## Calculated band gaps for crystals of space group P3m1 that contain tellurium

Calculated values of the band gaps for 12 crystals of space group P3m1 that contain tellurium are collected in the table. The calculations used PBE0@PBE in GPAW 26.7.0. Before these calculations, the structures had been relaxed with another method, PBEsol. Only the formula is needed for the mean atomic mass, so it does not depend on the calculations.

```
crystal      band gap (eV)  mean atomic mass (u)
Mg2Cd4Te3S3           1.76                 81.44
CaMgTe2               3.78                 79.90
WMoTeO9               3.74                 45.95
ZnCd7Te8              2.26                117.07
BeCdTeSe              2.81                 82.00
Zn3CdTe4              2.51                102.37
Ge3TeSeS              1.06                 76.09
MgCdTe2               2.77                 97.98
Zn2TeS                1.84                 72.60
Zn3BeTe4              3.23                 89.44
MgCdTeSe              2.34                 85.82
Mg3Cd3TeS5            1.70                 58.17
```

Of all the crystals listed, CaMgTe2 has the largest band gap (3.78 eV) and Ge3TeSeS the smallest (1.06 eV). The mean atomic mass and the band gap show no clear relation in this table. A mean band gap of 1.59 eV is found for the 4 crystals that contain sulfur, and one of 2.93 eV for the others.